Poisson's ratio and minimum optical phonon frequency in crystals that contain copper

We calculated the Poisson's ratio and minimum optical phonon frequency of 6 crystals that contain copper. The method was MACE-MPA-0. The program was MACE. The results are collected in the table below.

| crystal | structure | Poisson's ratio | min. optical phonon at Γ (cm⁻¹) |
|---|---|---|---|
| Zn2CuO3 | P3m1 | 0.392 | 59.7 |
| NiCu2Sn | Cmcm | 0.342 | 71.6 |
| YCuSeO | R3m | 0.377 | 78.2 |
| AlNiCuAg | P4mm | 0.343 | 114.9 |
| FeCo4CuS8 | F-43m | 0.309 | 119.2 |
| TiAl2Cu | P4/mmm | 0.246 | 150.3 |

The minimum optical phonon frequency and the Poisson's ratio tend to move in opposite directions. Where the minimum optical phonon frequency is higher, the Poisson's ratio is usually lower. A few crystals may not follow this. Take YCuSeO and NiCu2Sn as a counterexample. Their minimum optical phonon frequency values are 78.2 cm⁻¹ and 71.6 cm⁻¹. Their Poisson's ratio values are 0.377 and 0.342. So YCuSeO has the higher minimum optical phonon frequency, but its Poisson's ratio is higher.